A survey of mean nearest-neighbour distance, longitudinal speed of sound and Young's modulus in crystals that contain aluminium

All entries in the table below, the mean nearest-neighbour distance, longitudinal speed of sound and Young's modulus of 12 crystals that contain aluminium, are results of calculations with MACE-MPA-0 performed in MACE.

| crystal | mean nearest-neighbour distance (Å) | longitudinal speed of sound (km/s) | Young's modulus (GPa) |
|---|---|---|---|
| Al4GaInN6 (Cm) | 1.92 | 8.257 | 249.12 |
| AlFeO3 (R3c) | 1.92 | 8.249 | 230.58 |
| Sc3AlO6 (R3) | 1.99 | 8.767 | 230.58 |
| AlInO3 (cubic perovskite) | 2.02 | 6.397 | 194.73 |
| TiAlN2 (P3m1) | 1.93 | 8.456 | 185.94 |
| HfAl2SnO6 (R3) | 1.98 | 6.062 | 171.77 |
| LiAlO2 (P4_12_12) | 1.83 | 8.068 | 134.79 |
| Al3B3Sb2PN3 (P31m) | 1.82 | 5.933 | 115.09 |
| Al2In3As5 (Imm2) | 2.54 | 4.470 | 66.95 |
| Al2In5As5P2 (R3m) | 2.56 | 4.478 | 65.70 |
| AlIn5SbAs5 (Pm) | 2.62 | 3.931 | 55.23 |
| AlIn3Sb3As (R3m) | 2.66 | 3.719 | 50.36 |

As a rule, crystals with a higher Young's modulus also tend to have a higher longitudinal speed of sound, though the tendency is not strict. The tendency breaks down for AlFeO3 and TiAlN2: AlFeO3 has the higher Young's modulus of the two (230.58 GPa against 185.94 GPa), yet its longitudinal speed of sound (8.249 km/s) is lower than that of TiAlN2 (8.456 km/s). The 4 crystals that contain arsenic have a mean longitudinal speed of sound of 4.149 km/s, the others one of 7.524 km/s.